For 12 crystals that contain nitrogen, the density of states near the Fermi level, formation energy and density given below were computed with VASP at the PBEsol level. Whether all of these crystals can actually be made is not determined by calculations of this type, and some exist only in theory.

| crystal | DOS within 0.2 eV of the Fermi level (states/eV per atom) | formation energy (eV/atom) | density (g/cm³) |
|---|---|---|---|
| GaInB2N4 (P4/mmm) | 0.093 | 0.7875 | 6.0 |
| ZnGeN2 (P-6m2) | 0.222 | 0.2120 | 6.2 |
| ZrHf2CN2 (I4mm) | 0.240 | -1.6983 | 11.5 |
| Zr2WMoN4 (Cm) | 0.304 | -1.0632 | 9.9 |
| ZrHf2TiN4 (Cmmm) | 0.350 | -1.9526 | 10.4 |
| AlSb2As2N (I-4m2) | 0.378 | 0.2745 | 5.1 |
| HfTi3TaN5 (R3m) | 0.381 | -1.7810 | 9.5 |
| MnSnAsN (P3m1) | 0.451 | 0.1249 | 6.1 |
| TiTa2N3 (Amm2) | 0.494 | -1.4261 | 12.1 |
| CrRuCN (P6_3mc) | 0.670 | 0.0614 | 8.3 |
| Ti2NCl (P-3m1) | 0.706 | -1.4163 | 4.8 |
| Mo4N3 (I4/mmm) | 0.879 | -0.3771 | 9.4 |

The data indicate an inverse tendency: where the density is higher, the formation energy is mostly lower. One departure from the trend concerns ZnGeN2 and Ti2NCl: the density of ZnGeN2 is higher (6.2 g/cm³ versus 4.8 g/cm³), yet its formation energy (0.2120 eV/atom) is higher than that of Ti2NCl (-1.4163 eV/atom).